Below are work function and density of states near the Fermi level for 18 films with (001) faces. They come from calculations with LDA, carried out in SIESTA. Structural relaxation was done beforehand with PBE.

<table>
<tr><th>crystal</th><th>crystal structure</th><th>film</th><th>work function (eV)</th><th>DOS within 0.2 eV of the Fermi level (states/eV per atom)</th></tr>
<tr><td>AlCu3(001)</td><td>Pmmn</td><td>9.1 Å</td><td>4.657</td><td>0.315</td></tr>
<tr><td>TaW2Si6(001)</td><td>Fmmm</td><td>20.7 Å</td><td>4.557</td><td>0.379</td></tr>
<tr><td>HfTiN2(001)</td><td>Pmmn</td><td>15.8 Å</td><td>3.233</td><td>0.383</td></tr>
<tr><td>Cu4Pt(001)</td><td>Immm</td><td>13.2 Å</td><td>4.314</td><td>0.392</td></tr>
<tr><td>HfP(001)</td><td>rock salt</td><td>15.7 Å</td><td>3.981</td><td>0.405</td></tr>
<tr><td>ZrTi2N3(001)</td><td>Immm</td><td>18.6 Å</td><td>3.420</td><td>0.430</td></tr>
<tr><td>NiPd2IrGe2(001)</td><td>P-4m2</td><td>12.9 Å</td><td>4.868</td><td>0.489</td></tr>
<tr><td>Ni2Ge(001)</td><td>Pnma</td><td>10.9 Å</td><td>4.584</td><td>0.544</td></tr>
<tr><td>RhGe(001)</td><td>Pnma</td><td>9.7 Å</td><td>4.633</td><td>0.544</td></tr>
<tr><td>Mg3Ru2(001)</td><td>P4_132</td><td>5.2 Å</td><td>3.578</td><td>0.556</td></tr>
<tr><td>Ni3Cu2Sn2(001)</td><td>C2/m</td><td>9.7 Å</td><td>4.295</td><td>0.704</td></tr>
<tr><td>Al2Ni(001)</td><td>Immm</td><td>4.0 Å</td><td>4.018</td><td>0.754</td></tr>
<tr><td>CoIrSiGe(001)</td><td>P2_1</td><td>9.6 Å</td><td>4.922</td><td>0.764</td></tr>
<tr><td>ZrTe(001)</td><td>Pnma</td><td>7.0 Å</td><td>4.039</td><td>0.898</td></tr>
<tr><td>TiSe(001)</td><td>Pnma</td><td>6.3 Å</td><td>4.229</td><td>0.970</td></tr>
<tr><td>NiPd2RuGe2(001)</td><td>P-4m2</td><td>13.0 Å</td><td>4.862</td><td>0.978</td></tr>
<tr><td>TiGe2(001)</td><td>Fddd</td><td>6.6 Å</td><td>4.193</td><td>1.080</td></tr>
<tr><td>Pt4Ir(001)</td><td>I4/m</td><td>3.9 Å</td><td>6.032</td><td>1.602</td></tr>
</table>

Pt4Ir(001) has the highest density of states near the Fermi level here, at 1.602 states/eV per atom, and AlCu3(001) the lowest, at 0.315 states/eV per atom. Knowing the work function of a crystal here says little about its density of states near the Fermi level. For the 3 entries that contain iridium, the mean density of states near the Fermi level is 0.952 states/eV per atom. The remaining entries give 0.622 states/eV per atom.